Below are the calculated maximum zone-centre phonon frequency without LO shift, density and shear modulus of 8 crystals of space group Pm that contain silver. The calculations used PET-OMat-S as implemented in UPET.

| crystal | max. phonon at Γ, no LO shift (cm⁻¹) | density (g/cm³) | shear modulus (GPa) |
|---|---|---|---|
| NiAg5Sn2 | 158 | 9.5 | 13.5 |
| Ag3Au2PdSn2 | 148 | 11.6 | 18.8 |
| Ca2Ga3Ag3 | 190 | 5.9 | 20.6 |
| Cu3Ag7Pd2Sn4 | 170 | 9.6 | 20.6 |
| In2NiCu4Ag | 205 | 9.1 | 29.0 |
| Ni4CuAgSb2 | 231 | 9.4 | 30.6 |
| Ni4CuAgSn2 | 230 | 9.5 | 41.6 |
| Co9CuAg2 | 280 | 9.2 | 54.0 |

In shear modulus, the table spans from NiAg5Sn2, at 13.5 GPa, up to Co9CuAg2, at 54.0 GPa. On the whole, maximum zone-centre phonon frequency without LO shift and shear modulus rise together in this table: where the maximum zone-centre phonon frequency without LO shift is higher, the shear modulus is mostly higher too. The tendency does not hold for NiAg5Sn2 and Ag3Au2PdSn2. Although the maximum zone-centre phonon frequency without LO shift of NiAg5Sn2 is higher (158 cm⁻¹ compared with 148 cm⁻¹), its shear modulus of 13.5 GPa is lower than the 18.8 GPa of Ag3Au2PdSn2. Separating the table into crystals that contain copper and those that do not gives mean shear moduli of 35.2 GPa for the 5 in the first group and 17.6 GPa for the rest.